The table below lists the volume per atom and density of 6 crystals of space group I222, which we calculate with PET-OMAD-S in UPET.

```json
[
  {"crystal": "Mg14SiGeN12", "volume per atom (Å³)": 11.6, "density (g/cm³)": 3.122},
  {"crystal": "CaAg2SiS4", "volume per atom (Å³)": 20.4, "density (g/cm³)": 4.200},
  {"crystal": "CaAu2SiS4", "volume per atom (Å³)": 22.1, "density (g/cm³)": 5.542},
  {"crystal": "Al2GaInTe4", "volume per atom (Å³)": 27.4, "density (g/cm³)": 5.683},
  {"crystal": "BaAg2SnSe4", "volume per atom (Å³)": 27.2, "density (g/cm³)": 6.012},
  {"crystal": "AlGaIn2Te4", "volume per atom (Å³)": 28.3, "density (g/cm³)": 6.147}
]
```

The table shows a tendency for volume per atom and density to rise together. One departure is seen for Al2GaInTe4, whose volume per atom of 27.4 Å³ is larger than the 27.2 Å³ of BaAg2SnSe4, while its density of 5.683 g/cm³ is lower than the 6.012 g/cm³ of BaAg2SnSe4. Density equals the mean atomic mass divided by the volume per atom. With mass in u and volume in Å³, multiplying by 1.6605 gives g/cm³. On average, the density comes to 4.288 g/cm³ for the 3 crystals that contain silicon and to 5.947 g/cm³ for the rest. The density ranges from 3.122 g/cm³ for Mg14SiGeN12 to 6.147 g/cm³ for AlGaIn2Te4.